Calculations with PET-OMat-S in UPET 0.3.1 supplied the mean nearest-neighbour distance and density shown for the 10 crystals of space group R-3m in this table. Unlike the other columns, the mean atomic mass comes from the formula alone and not from the calculations.

```json
[
  {"crystal": "MgSnO2", "mean nearest-neighbour distance (Å)": 2.28, "density (g/cm³)": 5.6, "mean atomic mass (u)": 43.8},
  {"crystal": "LaSb5O12", "mean nearest-neighbour distance (Å)": 2.04, "density (g/cm³)": 5.9, "mean atomic mass (u)": 52.2},
  {"crystal": "Y2Fe17C3", "mean nearest-neighbour distance (Å)": 2.06, "density (g/cm³)": 7.2, "mean atomic mass (u)": 52.9},
  {"crystal": "Al4Pb", "mean nearest-neighbour distance (Å)": 2.88, "density (g/cm³)": 5.1, "mean atomic mass (u)": 63.0},
  {"crystal": "Ge5Se3S2", "mean nearest-neighbour distance (Å)": 2.78, "density (g/cm³)": 5.1, "mean atomic mass (u)": 66.4},
  {"crystal": "Co3Ru", "mean nearest-neighbour distance (Å)": 2.50, "density (g/cm³)": 9.8, "mean atomic mass (u)": 69.5},
  {"crystal": "In2Fe4Co", "mean nearest-neighbour distance (Å)": 2.49, "density (g/cm³)": 8.7, "mean atomic mass (u)": 73.1},
  {"crystal": "Hf2NiRuSi2", "mean nearest-neighbour distance (Å)": 2.52, "density (g/cm³)": 9.1, "mean atomic mass (u)": 95.5},
  {"crystal": "K3Au3Sb2", "mean nearest-neighbour distance (Å)": 3.07, "density (g/cm³)": 6.2, "mean atomic mass (u)": 119.0},
  {"crystal": "PdPt", "mean nearest-neighbour distance (Å)": 2.79, "density (g/cm³)": 16.3, "mean atomic mass (u)": 150.8}
]
```

The largest mean nearest-neighbour distance in the set belongs to K3Au3Sb2 (3.07 Å), and the smallest belongs to LaSb5O12 (2.04 Å). There is a broad tendency for the mean atomic mass to follow the mean nearest-neighbour distance, so that a larger mean nearest-neighbour distance mostly comes with a higher mean atomic mass. Among the crystals that break the pattern are Al4Pb and In2Fe4Co, where a larger mean nearest-neighbour distance for Al4Pb (2.88 Å against 2.49 Å) goes with a lower mean atomic mass (63.0 u against 73.1 u).